The table lists the band gap and volume per atom of 9 crystals of space group P312, calculated with HSE06 in the unnamed code.

| crystal | band gap (eV) | volume per atom (Å³) |
|---|---|---|
| NbAl10W | 0.00 | 15.604 |
| HfMoN2 | 0.00 | 10.768 |
| ZrMoN2 | 0.00 | 10.879 |
| TaAl10W | 0.00 | 15.593 |
| SrMoTeO6 | 1.79 | 14.784 |
| KNaMnCl6 | 2.43 | 29.244 |
| SrBiAsO6 | 3.40 | 14.140 |
| SrMnSO6 | 3.76 | 11.590 |
| SrMnWO6 | 3.85 | 13.273 |

Of the crystals in the table, KNaMnCl6 has the largest volume per atom, 29.244 Å³, and HfMoN2 the smallest volume per atom, 10.768 Å³. In this table, the volume per atom and the band gap are not related in any clear way.

Whether every one of these crystals can actually be made is not settled by such calculations. Some are known only on paper.